# Density, minimum direct gap and lattice parameter a of crystals of space group Fm-3m that contain chlorine

Calculations with WC in SIESTA 5.4.2 give the density, minimum direct gap and lattice parameter a of the 10 crystals of space group Fm-3m that contain chlorine listed in the table below. The mean atomic mass in the table is not a result of the calculations. It follows directly from the formula.

| crystal | mean atomic mass (u) | density (g/cm³) | minimum direct gap (eV) | a (Å) |
|---|---|---|---|---|
| Na2SnCl6 | 41.9 | 2.8 | 1.786 | 9.69 |
| K2SnCl6 | 45.5 | 2.8 | 1.919 | 9.86 |
| Rb2SnCl6 | 55.8 | 3.4 | 2.012 | 9.97 |
| Li2PtCl6 | 46.9 | 3.4 | 1.327 | 9.36 |
| K2PtCl6 | 54.0 | 3.5 | 1.563 | 9.70 |
| Cs2LiInCl6 | 60.0 | 3.7 | 2.586 | 10.29 |
| Rb2PtCl6 | 64.3 | 4.0 | 1.666 | 9.86 |
| Cs2AgSbCl6 | 70.8 | 4.0 | 2.274 | 10.54 |
| Cs2PtCl6 | 74.8 | 4.3 | 1.821 | 10.13 |
| Ag2PtCl6 | 69.3 | 5.2 | 1.068 | 9.25 |

The largest lattice parameter a in the table belongs to Cs2AgSbCl6 (10.54 Å), the smallest to Ag2PtCl6 (9.25 Å). The lattice parameter a tends to follow the minimum direct gap. Crystals whose minimum direct gap is larger mostly show a larger lattice parameter a, though not in every case. One departure from the rule is found in Na2SnCl6, whose minimum direct gap of 1.786 eV is larger than the 1.563 eV of K2PtCl6, while its lattice parameter a of 9.69 Å is smaller than the 9.70 Å of K2PtCl6. Along the series Na2SnCl6 9.69 Å, K2SnCl6 9.86 Å, Rb2SnCl6 9.97 Å, in which a single element moves down its group, the lattice parameter a goes up with every step. The 3 crystals that contain caesium have a mean lattice parameter a of 10.32 Å, the others one of 9.67 Å.